Crystals of space group P-3m1: minimum direct gap and effective hole mass

For 7 crystals of space group P-3m1, minimum direct gap and effective hole mass were calculated with PBEsol using VASP 6.6.1 and are tabulated below. Geometries come from a prior relaxation with PBE.

```
crystal     minimum direct gap (eV)  hole mass (mₑ)
Cs2RbGe3I9                     0.58           0.061
MgSnPb4Te6                     0.58           0.123
KAg3O2                         1.37           0.750
RbAg3O2                        1.38           0.752
Cs2RbPb3I9                     1.40           0.148
CsAg3O2                        1.45           0.747
Na3ICl2                        2.84           0.761
```

With only one element changing down its group, the minimum direct gap increases throughout: KAg3O2 1.37 eV, RbAg3O2 1.38 eV, CsAg3O2 1.45 eV. A larger effective hole mass tends to go with a larger minimum direct gap, with some exceptions. The trend does not hold for KAg3O2 and Cs2RbPb3I9. KAg3O2 has the larger effective hole mass, 0.750 mₑ against 0.148 mₑ, but its minimum direct gap is smaller, 1.37 eV against 1.40 eV.